Calculated formation energies of crystals of space group P6_3/mmc

The table lists the formation energies of 7 crystals of space group P6_3/mmc, calculated with PBEsol in Quantum ESPRESSO 7.5. The mean atomic mass followed directly from the chemical formula.

| crystal | mean atomic mass (u) | formation energy (eV/atom) |
|---|---|---|
| Zr4AlN3 | 54 | -1.6138 |
| Hf4AlN3 | 98 | -1.5900 |
| CuS | 48 | -0.2412 |
| CoPdGe | 79 | -0.1217 |
| Ti3Ni | 51 | -0.0881 |
| NiCN2 | 25 | 0.2275 |
| LiC | 9 | 2.1173 |

For formation energy, the extremes were LiC at 2.1173 eV/atom and Zr4AlN3 at -1.6138 eV/atom. Where the formation energy was higher, the mean atomic mass was usually lower. Hf4AlN3 and Zr4AlN3 went against this. Hf4AlN3 had the higher formation energy, -1.5900 eV/atom against -1.6138 eV/atom, but its mean atomic mass, 98 u, was higher than the 54 u of Zr4AlN3. Across the table, the 3 crystals that contain nitrogen had a mean formation energy of -0.9921 eV/atom, and the others one of 0.4166 eV/atom.